Here you find 6 crystals that contain palladium, each with its density, maximum atomic spin moment and volume per atom. These numbers come from rev-vdW-DF2 calculations run in VASP.

\begin{tabular}{lrrr}
\hline
crystal & density (g/cm³) & max. spin moment of an atom (μB) & volume per atom (Å³) \\
\hline
FePd (CsCl type) & 9.764 & 3.0 & 13.8 \\
FePdAsCl (Pmm2) & 5.710 & 2.8 & 19.8 \\
Co3Ni2Pd (P-3m1) & 9.658 & 1.7 & 11.5 \\
NiPdW2O8 (Immm) & 8.247 & 1.3 & 11.1 \\
NiPd3 (Cu3Au type) & 11.219 & 0.8 & 14.0 \\
PdReSe2S2 (P3m1) & 7.199 & 0.7 & 19.8 \\
\hline
\end{tabular}

For these crystals, the maximum atomic spin moment and the volume per atom appear to be unrelated. FePd has the largest maximum atomic spin moment of all entries (3.0 μB), while PdReSe2S2 has the smallest (0.7 μB).